Survey of densities of states near the Fermi level in crystals of two elements

For this screening we calculated the densities of states near the Fermi level of 10 crystals of two elements using rev-vdW-DF2 as implemented in CP2K, and the results are collected in the table. Before these calculations, all structures had been relaxed with r2SCAN. One column, the mean atomic mass, is simply worked out from the formula rather than calculated.

```
crystal	DOS within 0.2 eV of the Fermi level (states/eV per atom)	mean atomic mass (u)
LaHg2 (P6/mmm)	0.8	180
Hf3Si2 (P4/mbm)	0.7	118
Rh9Mo (P-6m2)	1.5	102
Ag2Mo3 (C2/m)	0.6	101
Ag2Se (Cmce)	0.1	98
AlAg5 (P-62m)	0.3	94
Pd4S (P-42_1c)	0.5	92
TiMo8 (I4/mmm)	0.5	91
ZrZn (CsCl type)	0.3	78
AlCu5 (P-62m)	0.3	57
```

Crystals with a higher density of states near the Fermi level mostly have a higher mean atomic mass as well, though the trend is not strict. Not every crystal fits, though. TiMo8 has a density of states near the Fermi level of 0.5 states/eV per atom against 0.1 states/eV per atom for Ag2Se, but its mean atomic mass, at 91 u, is lower than the 98 u of Ag2Se. The density of states near the Fermi level spans from 0.1 states/eV per atom for Ag2Se up to 1.5 states/eV per atom for Rh9Mo.